I calculated the formation energy, density and mean nearest-neighbour distance of 12 crystals that contain selenium with PBEsol, using GPAW, and the values are collected in the table below.

```
crystal           structure  formation energy (eV/atom)  density (g/cm³)  mean nearest-neighbour distance (Å)
Na6SeC                 Pmmm                       0.170             1.70                                 2.60
Hg4SeS3                  Cm                      −0.219             7.68                                 2.56
Cd2Cu2Ag2GeSnSe8         C2                      −0.298             5.81                                 2.45
GeSnSe2                R-3m                      −0.339             6.11                                 2.84
MgAg2SnSe4            I-42m                      −0.440             5.24                                 2.58
GaInSeS                  Pm                      −0.515             5.49                                 2.48
PbSe              rock salt                      −0.533             8.39                                 3.05
AlInSe3            P6_3/mmc                      −0.551             5.23                                 2.55
Zn2CdSeS2             I-4m2                      −0.701             4.87                                 2.39
MgPbSeS                Pmm2                      −0.750             4.75                                 2.59
Nb4GaSe8              F-43m                      −0.853             6.41                                 2.49
CaY4CdSe8             F-43m                      −1.691             4.69                                 2.74
```

I looked for a trend between density and formation energy, but the values look scattered. The spread in density is set by PbSe, at 8.39 g/cm³, and Na6SeC, at 1.70 g/cm³. Although MgPbSeS and CaY4CdSe8 are about level in density, at 4.75 g/cm³ and 4.69 g/cm³, they are well apart in formation energy, at −0.750 eV/atom and −1.691 eV/atom.